Point defects in crystals that contain palladium and their defect formation energy and maximum shift of a host atom

For 6 point defects in crystals that contain palladium, the defect formation energy and maximum shift of a host atom were calculated with rVV10 using the unnamed code and are given below.

| crystal | crystal structure | defect | defect formation energy (eV) | max. shift of a host atom (Å) |
|---|---|---|---|---|
| PdSe2 | Pbca | Se-on-Pd antisite, cell of 24 atoms | 2.2 | 0.2 |
| MnFePd6 | Fm-3m | Pd-on-Mn antisite, cell of 32 atoms | 0.8 | 0.0 |
| PdPtSe4 | P2/m | Pd-on-Se antisite (next to 2 Pd and 1 Pt), cell of 24 atoms | 0.6 | 0.5 |
| PdF5 | C2/c | Pd vacancy, cell of 35 atoms | 6.4 | 1.3 |
| PdPt5Se12 | C2/m | Pt vacancy (site 2 of 3), cell of 35 atoms | 2.7 | 0.6 |
| PdSeS | P2_1/c | Pd-on-Se antisite, cell of 24 atoms | 1.2 | 0.5 |

Crystals with a larger maximum shift of a host atom tend to have a higher defect formation energy as well. The tendency is not followed by the Pd-on-Se antisite in PdPtSe4 and the Se-on-Pd antisite in PdSe2. Although the maximum shift of a host atom of the Pd-on-Se antisite in PdPtSe4 is larger (0.5 Å against 0.2 Å), its defect formation energy is lower than that of the Se-on-Pd antisite in PdSe2 (0.6 eV against 2.2 eV).